Listed below are the mean nearest-neighbour distance, band gap and formation energy of 10 crystals that contain potassium, as calculated with r2SCAN using VASP.

```
crystal           mean nearest-neighbour distance (Å)  band gap (eV)  formation energy (eV/atom)
Cs3KF4 (Pm-3m)                                   2.95          5.856                      −2.851
KAlGeO4 (P31c)                                   1.91          4.505                      −2.506
K2CdCl4 (I4/mmm)                                 2.73          3.932                      −1.840
KScZr2O6 (Amm2)                                  2.10          3.897                      −3.349
RbKH2 (P4/mmm)                                   2.92          3.253                      −0.267
KGaSO (Pmm2)                                     2.18          0.239                      −1.386
KN3 (I4/mcm)                                     1.74          0.000                       1.213
KCu4Se3 (P4/mmm)                                 2.56          0.000                      −0.460
KAu2BN2 (I4/mmm)                                 1.99          0.000                       0.320
KIn2PC (P4mm)                                    2.50          0.000                       0.341
```

With 1.213 eV/atom, KN3 has the highest formation energy of all crystals in the table, whereas the formation energy of KScZr2O6 is lowest, at −3.349 eV/atom. In general, a higher formation energy is accompanied by a smaller band gap. An exception to this trend is KAlGeO4: its formation energy is higher than that of KScZr2O6 (−2.506 eV/atom vs −3.349 eV/atom), yet its band gap is larger (4.505 eV vs 3.897 eV). A mean formation energy of −2.414 eV/atom is obtained for the 3 crystals that contain oxygen, compared with −0.506 eV/atom for the rest.